Crystals of space group Pnc2 that contain oxygen: density, lattice parameter c, lattice parameter b and volume per atom

The following table gives density, lattice parameter c, lattice parameter b and volume per atom for each of 8 crystals of space group Pnc2 that contain oxygen, as calculated at the SevenNet-0 level in SevenNet.

```
crystal,density (g/cm³),c (Å),b (Å),volume per atom (Å³)
HfSnO4,8.053,5.78,4.875,12.414
HfGeO4,7.976,5.53,4.735,10.934
ZrHfO4,7.277,5.81,4.963,12.691
TaAlO4,7.227,5.53,4.611,10.413
GeSnO4,6.449,5.62,4.624,10.958
SiGeO4,5.270,5.23,4.232,8.650
TiGeO4,5.100,5.43,4.519,10.012
ZrTiO4,4.756,5.76,4.830,11.818
```

When the crystals are compared pairwise, the one with the larger volume per atom mostly has the larger lattice parameter b too. An exception is found in GeSnO4 and HfGeO4. The volume per atom is 10.958 Å³ for GeSnO4 and 10.934 Å³ for HfGeO4, so GeSnO4 has the larger volume per atom, while its lattice parameter b, 4.624 Å, is smaller than that of HfGeO4, 4.735 Å. Averaged over the 3 crystals that contain hafnium, the lattice parameter b is 4.858 Å. For the remaining crystals the average is 4.563 Å. The lattice parameter b ranges from 4.232 Å for SiGeO4 to 4.963 Å for ZrHfO4.